Below you find the mean nearest-neighbour distance, formation energy, estimated Vickers hardness and Debye temperature for 7 crystals of space group P1. The numbers are calculated values. We used SevenNet-0 in SevenNet 0.13.0.

| crystal | mean nearest-neighbour distance (Å) | formation energy (eV/atom) | estimated Vickers hardness (GPa) | elastic Debye temperature (K) |
|---|---|---|---|---|
| Al3GaIn2N6 | 1.955 | -0.783 | 13 | 586.35 |
| AlGa3In2N6 | 1.977 | -0.463 | 12 | 514.09 |
| Al3GaIn2P2N4 | 2.049 | -0.456 | 6 | 392.89 |
| Al10GaInP6N6 | 2.068 | -0.622 | 5 | 447.24 |
| Ga5InAs5P | 2.464 | -0.328 | 4 | 260.63 |
| Ga3In3As5P | 2.508 | -0.279 | 3 | 234.66 |
| Al2In4SbAs4P | 2.525 | -0.287 | 3 | 225.21 |

In most cases a higher Debye temperature goes with a smaller mean nearest-neighbour distance. The tendency does not always hold. For Al10GaInP6N6 the Debye temperature is 447.24 K, for Al3GaIn2P2N4 it is 392.89 K. The mean nearest-neighbour distance of Al10GaInP6N6 is 2.068 Å, which is larger than the 2.049 Å of Al3GaIn2P2N4. Of all crystals here, Al3GaIn2N6 has the highest Debye temperature: 586.35 K. Al2In4SbAs4P has the lowest Debye temperature: 225.21 K. The mean Debye temperature is 485.14 K for the 4 crystals that contain nitrogen. It is 240.17 K for all the others.